### Table of surface energy, density of states near the Fermi level and work function for films that contain gold

The following table gives calculated values for 13 films that contain gold: the surface energy, density of states near the Fermi level and work function, obtained with LDA in VASP.

```
crystal         crystal structure    film  surface energy (J/m²)  DOS within 0.2 eV of the Fermi level (states/eV per atom)  work function (eV)
NiAuSn8(010)                 C222  17.1 Å                    0.5                                                      0.440                4.31
AuSn(11-20)             NiAs type   6.5 Å                    0.9                                                      0.692                4.65
Cu4Au(10-11)                 R-3m   6.9 Å                    1.5                                                      0.316                4.99
InCoCuAu(110)               F-43m   6.4 Å                    1.4                                                      1.033                4.98
Au2PtIr(11-20)              P-6m2   5.5 Å                    1.9                                                      1.025                5.58
LuAuGe(11-20)              P6_3mc   4.3 Å                    1.5                                                      0.442                4.51
CoAuPb4(100)                 I422  13.8 Å                    0.5                                                      0.681                3.98
Ag3Au(001)                   C2/m   4.9 Å                    1.3                                                      0.315                5.16
InAu3(100)                   Pmmn   9.4 Å                    1.0                                                      0.402                5.19
CuAuSn2(010)                 Pnnm  10.8 Å                    0.9                                                      0.417                4.64
Al3CoAu(11-20)               P3m1   6.1 Å                    1.7                                                      0.464                4.84
AgAuSn2(10-10)              P-3m1   7.4 Å                    0.8                                                      0.560                4.44
TiAu4(110)                   I4/m   9.1 Å                    1.7                                                      0.738                5.33
```

Crystals with a larger work function tend to have a higher surface energy as well, though not without exception. Compare InAu3(100) with Al3CoAu(11-20): the work function is larger for InAu3(100) (5.19 eV) than for Al3CoAu(11-20) (4.84 eV), while the surface energy of InAu3(100) (1.0 J/m²) is lower than that of Al3CoAu(11-20) (1.7 J/m²). This is an exception to the tendency.